The table below collects the band gaps for 6 crystals that contain bismuth, computed with PBEsol in SIESTA 5.4.2. Just so it's clear where the structures come from, they had been relaxed with PBE beforehand, not with the method used for these values. Unlike the other columns, the mean atomic mass follows from the formula alone.

<table>
<tr><th>crystal</th><th>mean atomic mass (u)</th><th>band gap (eV)</th></tr>
<tr><td>NaBiS2 (P4/mmm)</td><td>74.0</td><td>0.00</td></tr>
<tr><td>Sc2TaBiN4 (P-6m2)</td><td>67.0</td><td>0.00</td></tr>
<tr><td>LiGe2BiO6 (P4/mmm)</td><td>45.7</td><td>0.15</td></tr>
<tr><td>LiZr2BiO6 (P4/mmm)</td><td>49.4</td><td>1.72</td></tr>
<tr><td>LiHf2BiO6 (P4/mmm)</td><td>66.9</td><td>1.80</td></tr>
<tr><td>LiTi2BiO6 (P4/mmm)</td><td>40.8</td><td>1.93</td></tr>
</table>

- Look at this series, where one element moves down its group and nothing else changes: LiTi2BiO6 1.93 eV, LiZr2BiO6 1.72 eV, LiHf2BiO6 1.80 eV. The band gap goes up at some steps and down at others.
- There's a trend here: go to a larger band gap and the mean atomic mass tends to be lower.
- Take LiHf2BiO6 and LiGe2BiO6, though. The band gap of LiHf2BiO6 is larger, 1.80 eV to 0.15 eV, but its mean atomic mass, at 66.9 u, is higher than the 45.7 u of LiGe2BiO6.